Maximum shift of a host atom and outward shift of the neighbours of point defects in crystals that contain magnesium

The table lists the maximum shift of a host atom and outward shift of the neighbours of 10 point defects in crystals that contain magnesium. All values were calculated with PET-OMat-S in UPET.

```
crystal,crystal structure,defect,max. shift of a host atom (Å),mean outward shift of neighbours (Å)
MgZnSe2,R3m,"Se vacancy (next to 3 Mg and 1 Zn), cell of 27 atoms",0.569,-0.3
Mg4AsBr3Cl2,P-62m,"Cl-on-Br antisite, cell of 30 atoms",0.136,-0.1
Mg2AlIn,P2/m,"Al-on-Mg antisite (next to 4 Al, 2 In and 6 Mg), cell of 32 atoms",0.065,0.0
CaMg3H8,Immm,"H vacancy (next to 1 Ca, 1 H and 2 Mg), cell of 23 atoms",0.199,0.0
MgAl3B8,Pmmm,"Al vacancy (site 1 of 2), cell of 47 atoms",0.123,0.0
MgSiN2,Pna2_1,"Si-on-Mg antisite, cell of 32 atoms",0.533,0.0
Mg2Cu3Au,R-3m,"Au-on-Cu antisite, −0.75% biaxial strain in the (0001) plane, cell of 24 atoms",0.117,0.1
MgMnO2,C2/m,"Mn-on-Mg antisite, cell of 32 atoms",0.060,0.1
Sr4MgZnN4,Cmmm,"N vacancy (next to 1 Mg), cell of 29 atoms",0.159,0.1
Mg2VBiO6,Pnma,"Bi-on-V antisite, cell of 40 atoms",0.719,0.2
```

Looking at the maximum shift of a host atom and the outward shift of the neighbours together, we find no clear relation between them.